Calculated values of net spin moments per atom for 10 crystals that contain caesium follow. Method: HSEsol, program: VASP 6.6.1. The crystal structures had been relaxed with PBEsol before these calculations. The mean atomic mass is not a calculated result. It follows from the formula.

\begin{tabular}{lrr}
\hline
crystal & net moment per atom (μB) & mean atomic mass (u) \\
\hline
CsMnF3 (cubic perovskite) & 0.000 & 49 \\
CsCuCl3 (P6\_3/mmc) & 0.200 & 61 \\
CsTiBr3 (P6\_3/mmc) & 0.200 & 84 \\
Cs4MoS4 (P-43m) & 0.222 & 84 \\
CsLiMn3O6 (C2) & 0.273 & 36 \\
CsRbMnHgF6 (F-43m) & 0.300 & 59 \\
CsRbMnHgF6 (P4/nmm) & 0.300 & 59 \\
Cs2NiO2 (I4/mmm) & 0.400 & 71 \\
CsNiCl3 (P6\_3/mmc) & 0.400 & 60 \\
CsRbMnHgF6 (P4\_2/mmc) & 0.500 & 59 \\
\hline
\end{tabular}

Sorting by net spin moment per atom gives no recognizable pattern in mean atomic mass. The 3 crystals that contain rubidium have a mean net spin moment per atom of 0.367 μB, the others one of 0.242 μB.